A table of computed elastic constant C44 and minimum optical phonon frequency for crystals of space group R-3m

We report the elastic constant C44 and minimum optical phonon frequency of 7 crystals of space group R-3m. All values were computed with PET-MAD-S 1.6 in UPET 0.3.1.

| crystal | C44 (GPa) | min. optical phonon at Γ (cm⁻¹) |
|---|---|---|
| CuAgSn | 11 | 35.26 |
| Li2Ga4PtRh | 26 | 61.04 |
| CdSn3S4 | 31 | 22.11 |
| Sc3In2N5 | 100 | 88.27 |
| Ge5SnN8 | 140 | 126.86 |
| ScAl2GaN4 | 150 | 129.32 |
| Ti2Ta3V2C7 | 201 | 65.15 |

ScAl2GaN4 has the highest minimum optical phonon frequency in the table, at 129.32 cm⁻¹. CdSn3S4 has the lowest, at 22.11 cm⁻¹. In most cases, the crystals with a higher elastic constant C44 also have a higher minimum optical phonon frequency. The trend does not hold for Ti2Ta3V2C7 and Ge5SnN8. Ti2Ta3V2C7 has an elastic constant C44 of 201 GPa, which is higher than the 140 GPa of Ge5SnN8. Its minimum optical phonon frequency of 65.15 cm⁻¹ is still lower than the 126.86 cm⁻¹ of Ge5SnN8. Averaged over the 3 crystals that contain nitrogen, the minimum optical phonon frequency is 114.82 cm⁻¹. The other crystals give a mean of 45.89 cm⁻¹.